The table below lists the mean nearest-neighbour distance and surface energy of 10 films with (001) faces, all calculated with PET-OMat-S in UPET.

| crystal | crystal structure | film | mean nearest-neighbour distance (Å) | surface energy (J/m²) |
|---|---|---|---|---|
| Mo(001) | bcc | 6.3 Å | 2.60 | 3.11 |
| Fe(001) | bcc | 11.2 Å | 2.45 | 2.67 |
| Ta(001) | bcc | 6.6 Å | 2.78 | 2.60 |
| Sc2AlN3(001) | Immm | 13.9 Å | 2.10 | 2.51 |
| Ti3Nb2N5(001) | Immm | 15.2 Å | 2.11 | 2.16 |
| Ti2CrSi6(001) | C222 | 12.9 Å | 2.49 | 1.65 |
| ZrHfO4(001) | P2_1/c | 10.7 Å | 2.02 | 1.29 |
| AlCu(001) | Pmmn | 20.7 Å | 2.56 | 1.29 |
| FeS2(001) | Pnnm | 8.5 Å | 2.15 | 1.22 |
| LaTe(001) | rock salt | 19.5 Å | 3.19 | 0.33 |

In this set, the surface energy was highest for Mo(001), with 3.11 J/m², and lowest for LaTe(001), with 0.33 J/m². Comparing the surface energy with the mean nearest-neighbour distance gave no clear pattern for the crystals in the table.